Crystals of space group P6_3mc: computed density and lattice parameter a

Calculations with WC in GPAW were carried out for 14 crystals of space group P6_3mc, and the resulting density and lattice parameter a are collected in the table.

| crystal | density (g/cm³) | a (Å) |
|---|---|---|
| HgPbTe2 | 6.9 | 4.588 |
| SnC | 6.8 | 3.554 |
| ZnHgS2 | 6.2 | 3.949 |
| LiCdSb | 5.7 | 4.643 |
| LiZnSb | 5.4 | 4.399 |
| KHgSb | 5.2 | 4.821 |
| MgHgS2 | 5.0 | 4.097 |
| CdZnS2 | 4.6 | 3.932 |
| LiBeSb | 4.6 | 4.149 |
| KSnSb | 4.3 | 4.365 |
| ZnS | 4.2 | 3.787 |
| KSnAs | 4.2 | 4.103 |
| LiMgSb | 3.6 | 4.655 |
| SiC | 3.2 | 3.082 |

In this set of crystals, lattice parameter a and density do not appear to be related in any clear way. Of all entries, HgPbTe2 has the highest density, at 6.9 g/cm³, while SiC has the lowest density, at 3.2 g/cm³.